**Point defects in crystals that contain silicon: substitution energy and distance to the site's neighbours**

We calculated substitution energy and distance to the site's neighbours for 7 point defects in crystals that contain silicon. The runs used SevenNet-0 in SevenNet 0.13.0. Results are in the table.

```
crystal,crystal structure,defect,substitution energy (eV),mean distance to neighbours (Å)
SiC,Pmm2,"N-doped, +2.4% biaxial strain in the (010) plane, cell of 32 atoms",1.204,1.7260
TiSiC2,P3m1,"Zr-doped, cell of 32 atoms",0.693,2.1661
SiO2,P3_221,"N-doped, cell of 27 atoms",5.460,1.6934
Si,Cmcm,"Zn-doped, cell of 60 atoms",0.489,2.4273
MoSiGe,I4mm,"W-doped, cell of 27 atoms",0.476,2.6762
Hf3Si2,P4/mbm,"Ge-doped, cell of 30 atoms",0.264,2.7789
VW2Si3Ge3,Cm,"Al-doped, cell of 27 atoms",-0.119,2.6849
```

In most cases, a higher substitution energy goes with a smaller distance to the site's neighbours. Ge-doped Hf3Si2 and Al-doped VW2Si3Ge3 do not fit. With 0.264 eV against -0.119 eV, Ge-doped Hf3Si2 has the higher substitution energy. Its distance to the site's neighbours, 2.7789 Å, is nonetheless larger than that of Al-doped VW2Si3Ge3, 2.6849 Å. Ge-doped Hf3Si2 has the largest distance to the site's neighbours in the table, at 2.7789 Å. N-doped SiO2 has the smallest, at 1.6934 Å. The defect energies assume neutral defects. Atoms added or removed come from or go to the pure elements.